Computed effective hole mass and formation energy, crystals of three elements

We calculate the effective hole mass and formation energy of 16 crystals of three elements with PBEsol+D3(BJ), using GPAW, and collect the results in the table below.

| crystal | structure | hole mass (mₑ) | formation energy (eV/atom) |
|---|---|---|---|
| LiICl2 | R-3m | 1.178 | -0.9616 |
| ZnSiN2 | R3m | 0.598 | -0.6420 |
| Al2GaN3 | Cmc2_1 | 0.590 | -1.2017 |
| Zn3BeS4 | P3m1 | 0.493 | -0.9166 |
| LiAlC | half-Heusler | 0.429 | -0.1492 |
| MgHgS2 | P-4m2 | 0.358 | -0.8790 |
| Sr4Te3S | Pm-3m | 0.333 | -1.8373 |
| MgHgS2 | R3m | 0.293 | -0.8763 |
| GaInS2 | R3m | 0.268 | -0.6465 |
| CsSnAs | P6_3mc | 0.227 | -0.4276 |
| Ga2InP3 | P3m1 | 0.205 | -0.2599 |
| Al3Sb2As | P3m1 | 0.203 | -0.1130 |
| ZnHgS2 | P-4m2 | 0.181 | -0.5572 |
| ZnHgS2 | R3m | 0.176 | -0.5370 |
| GePbC2 | P-4m2 | 0.150 | 0.9709 |
| B4PN3 | P-6m2 | 0.094 | -0.2611 |

The table places LiICl2 at one end of the effective hole mass range, with 1.178 mₑ, and B4PN3 at the other, with 0.094 mₑ. Crystals with a higher formation energy mostly have a smaller effective hole mass. One departure is seen for ZnSiN2, whose formation energy of -0.6420 eV/atom is higher than the -1.8373 eV/atom of Sr4Te3S, while its effective hole mass of 0.598 mₑ is larger than the 0.333 mₑ of Sr4Te3S. We see the same break for LiAlC compared with ZnHgS2 (P-4m2). The formation energy of LiAlC is higher, at -0.1492 eV/atom against -0.5572 eV/atom for ZnHgS2 (P-4m2), while its effective hole mass is larger, at 0.429 mₑ against 0.181 mₑ.